Maximum atomic spin moment and gap between filled and empty levels of point defects in crystals that contain tin

The table below lists the maximum atomic spin moment and gap between filled and empty levels of 10 point defects in crystals that contain tin, and every value in it was calculated with PBEsol in SIESTA 5.4.2. The geometry of each crystal was taken from a previous relaxation, which used r2SCAN as its method.

```
crystal    crystal structure                                      defect  max. spin moment of an atom (μB)  gap between filled and empty levels (eV)
Ge5SnN8                   Pm  Ge vacancy (site 4 of 5), cell of 27 atoms                               0.9                                      0.00
MgSnO3                   R-3                                      25% Al                               0.2                                      0.00
SnS                     Pnma                  Ni-doped, cell of 32 atoms                               1.1                                      0.00
MgSnP2                 I-42d                Sn vacancy, cell of 31 atoms                               0.4                                      0.00
Sr2HfSnO6               I4/m                  In-doped, cell of 40 atoms                               0.1                                      0.00
Cu2ZnSnS4                I-4                  Fe-doped, cell of 32 atoms                               3.2                                      0.03
NaSnN                 P6_3mc                  In-doped, cell of 24 atoms                               0.3                                      0.19
Ge2SnO6                   C2                  Bi-doped, cell of 36 atoms                               0.2                                      0.33
WSnO4                  P2_13                  In-doped, cell of 24 atoms                               0.5                                      0.48
MgGeSnO5                Amm2                   N-doped, cell of 48 atoms                               0.8                                      1.11
```

Among the crystals listed, 3 contain germanium. Their gap between filled and empty levels averages 0.48 eV, compared with 0.10 eV for the others. Knowing the maximum atomic spin moment of a crystal in this table does not tell us much about its gap between filled and empty levels, since the two show no clear relation here.